### Results for crystals of space group I-4: Poisson's ratio, elastic constant C44 and shear modulus

In this experiment the Poisson's ratio, elastic constant C44 and shear modulus of 8 crystals of space group I-4 were computed with MACE-MPA-0+D3(BJ), and MACE 0.3.16 was used for all runs. The table collects the results.

| crystal | Poisson's ratio | C44 (GPa) | shear modulus (GPa) |
|---|---|---|---|
| Mg2SiGeN4 | 0.2680 | 163.9 | 90.8 |
| Ca2SiGeN4 | 0.2963 | 92.3 | 62.4 |
| Sr2SiGeN4 | 0.2720 | 84.5 | 73.5 |
| HfGe2SnO8 | 0.3331 | 54.9 | 78.1 |
| Ba2SiGeN4 | 0.3162 | 51.0 | 47.9 |
| Cu2HgSiSe4 | 0.3709 | 24.8 | 18.3 |
| Al2AsPO8 | 0.1213 | 17.2 | 19.6 |
| Al4As3PO16 | 0.1450 | 17.1 | 18.5 |

The highest shear modulus in this set belongs to Mg2SiGeN4 (90.8 GPa) and the lowest to Cu2HgSiSe4 (18.3 GPa). The shear modulus and the elastic constant C44 move mostly in the same direction: a higher shear modulus usually goes with a higher elastic constant C44. HfGe2SnO8 and Ca2SiGeN4 go against this tendency: HfGe2SnO8 has the higher shear modulus (78.1 GPa against 62.4 GPa), yet its elastic constant C44 is lower, 54.9 GPa against 92.3 GPa. The 5 crystals that contain germanium have a mean shear modulus of 70.5 GPa, the others one of 18.8 GPa.